The table lists lattice parameter c, lattice parameter b and mean nearest-neighbour distance for 7 crystals of space group Pmm2 that contain antimony. All values were calculated with vdW-DF-C09 in SIESTA.

| crystal | c (Å) | b (Å) | mean nearest-neighbour distance (Å) |
|---|---|---|---|
| InB3SbN3 | 8.71 | 6.429 | 1.61 |
| GaB3SbN3 | 8.38 | 6.339 | 1.58 |
| InBSbN | 8.61 | 5.806 | 1.86 |
| GaBSbN | 8.33 | 5.540 | 1.80 |
| AlBSbN | 8.20 | 5.477 | 1.78 |
| GaIn3Bi3Sb | 9.66 | 4.882 | 3.08 |
| GaInSbAs | 6.16 | 4.357 | 2.60 |

GaIn3Bi3Sb has the largest mean nearest-neighbour distance in the table, 3.08 Å. GaB3SbN3 has the smallest mean nearest-neighbour distance, 1.58 Å. Most pairs of crystals follow one pattern. The one with the larger mean nearest-neighbour distance has the smaller lattice parameter b. Compare InBSbN and AlBSbN. The mean nearest-neighbour distance is larger for InBSbN (1.86 Å) than for AlBSbN (1.78 Å). The lattice parameter b is larger for InBSbN (5.806 Å) than for AlBSbN (5.477 Å). The mean nearest-neighbour distance grows at every step along AlBSbN 1.78 Å, GaBSbN 1.80 Å, InBSbN 1.86 Å, where one element moves down its group.